# On the lattice parameter a, width of the top valence band and minimum direct gap of crystals with the wurtzite structure

Below are the lattice parameter a, width of the top valence band and minimum direct gap of 7 crystals with the wurtzite structure. All values were calculated with r2SCAN in the unnamed plane-wave code.

| crystal | a (Å) | top valence band width (eV) | minimum direct gap (eV) |
|---|---|---|---|
| BeO | 2.69 | 2.5 | 8.6 |
| AlN | 3.11 | 2.4 | 4.9 |
| SiC | 3.08 | 4.0 | 4.5 |
| ZnS | 3.81 | 2.2 | 2.8 |
| GaN | 3.18 | 2.9 | 2.4 |
| CdSe | 4.34 | 1.7 | 1.1 |
| SiGe | 3.90 | 3.6 | 0.8 |

Of all entries, the minimum direct gap was largest for BeO (8.6 eV) and smallest for SiGe (0.8 eV). A larger minimum direct gap tended to go with a smaller lattice parameter a. A counterexample was AlN compared with SiC. Its minimum direct gap of 4.9 eV exceeded the 4.5 eV of SiC, but its lattice parameter a of 3.11 Å was larger than the 3.08 Å of SiC.